## Table of band gap and formation energy for crystals that contain lead

The following table holds calculated band gap and formation energy for 10 crystals that contain lead. The calculations used PBEsol and were run in ABINIT 10.8.3. Only the mean atomic mass comes from the formula. It is not an outcome of the calculations.

| crystal | structure | band gap (eV) | formation energy (eV/atom) | mean atomic mass (u) |
|---|---|---|---|---|
| Ge2Pb3C | P3m1 | 0.000 | 0.82 | 129.81 |
| AlGePbH | P3m1 | 0.000 | 0.14 | 76.95 |
| Si2Ge3Pb2C | Amm2 | 0.000 | 0.35 | 87.56 |
| PbS | rock salt | 0.196 | −0.56 | 119.63 |
| NbTlPb2O6 | Amm2 | 1.320 | −1.56 | 80.77 |
| HfPbO3 | cubic perovskite | 2.396 | −2.58 | 86.74 |
| HfTiPb2O6 | Fm-3m | 2.441 | −2.48 | 73.68 |
| TiSnPb2O6 | Imm2 | 2.561 | −1.90 | 67.70 |
| MoPbO4 | I4_1/a | 2.573 | −1.84 | 61.19 |
| CaHf2PbO6 | P4/mmm | 3.214 | −2.94 | 70.03 |

Among the crystals, 6 contain oxygen. Their band gaps average 2.417 eV, those of the others 0.049 eV. Crystals with a larger band gap tend to have a lower formation energy, though not without exception. MoPbO4 and HfPbO3 depart from this pattern. The band gap is larger for MoPbO4 (2.573 eV) than for HfPbO3 (2.396 eV), yet the formation energy of MoPbO4, at −1.84 eV/atom, is higher than the −2.58 eV/atom found for HfPbO3. As a rule, PBEsol underestimates band gaps relative to measurement.